The table lists the calculated density and mean nearest-neighbour distance of 13 crystals of space group Pmmm, obtained with PBE in the unnamed code. The column for mean atomic mass reflects the formula alone, not the calculations.

```json
[
  {"crystal": "Zn6Ni5Au", "mean atomic mass (u)": 73.56, "density (g/cm³)": 9.57, "mean nearest-neighbour distance (Å)": 2.55},
  {"crystal": "Zr2HfNbSi4", "mean atomic mass (u)": 70.77, "density (g/cm³)": 6.73, "mean nearest-neighbour distance (Å)": 2.68},
  {"crystal": "Cd3Ni3Au2", "mean atomic mass (u)": 113.41, "density (g/cm³)": 11.75, "mean nearest-neighbour distance (Å)": 2.75},
  {"crystal": "Ti2SiGe", "mean atomic mass (u)": 49.11, "density (g/cm³)": 5.28, "mean nearest-neighbour distance (Å)": 2.64},
  {"crystal": "Hf2Pb2N3F3", "mean atomic mass (u)": 87.04, "density (g/cm³)": 9.51, "mean nearest-neighbour distance (Å)": 2.27},
  {"crystal": "CoNi3Si8", "mean atomic mass (u)": 38.31, "density (g/cm³)": 4.82, "mean nearest-neighbour distance (Å)": 2.33},
  {"crystal": "Li2MgAg", "mean atomic mass (u)": 36.51, "density (g/cm³)": 3.36, "mean nearest-neighbour distance (Å)": 2.83},
  {"crystal": "Ti3VSi4", "mean atomic mass (u)": 38.36, "density (g/cm³)": 4.48, "mean nearest-neighbour distance (Å)": 2.58},
  {"crystal": "Ti2Pb2N3F3", "mean atomic mass (u)": 60.91, "density (g/cm³)": 7.51, "mean nearest-neighbour distance (Å)": 2.18},
  {"crystal": "TaInB4", "mean atomic mass (u)": 56.50, "density (g/cm³)": 9.11, "mean nearest-neighbour distance (Å)": 2.02},
  {"crystal": "Mn2PdPt", "mean atomic mass (u)": 102.84, "density (g/cm³)": 11.61, "mean nearest-neighbour distance (Å)": 2.71},
  {"crystal": "Al3NiRu2", "mean atomic mass (u)": 56.96, "density (g/cm³)": 7.22, "mean nearest-neighbour distance (Å)": 2.54},
  {"crystal": "Al6NiRh3Ir2", "mean atomic mass (u)": 76.15, "density (g/cm³)": 9.43, "mean nearest-neighbour distance (Å)": 2.57}
]
```

Li2MgAg has the lowest density (3.36 g/cm³), and Cd3Ni3Au2 the highest (11.75 g/cm³). The mean atomic mass broadly follows the density: crystals whose density is higher mostly have a higher mean atomic mass. The tendency does not hold for TaInB4 and Zr2HfNbSi4: the density of TaInB4 is higher (9.11 g/cm³ against 6.73 g/cm³), while its mean atomic mass is lower (56.50 u against 70.77 u). The lower density of Zr2HfNbSi4 compared with TaInB4 comes from its larger volume per atom, 17.460 Å³ against 10.295 Å³, which outweighs the greater mass of its atoms. For the 4 crystals that contain silicon, the mean density is 5.33 g/cm³, against 8.79 g/cm³ for the others.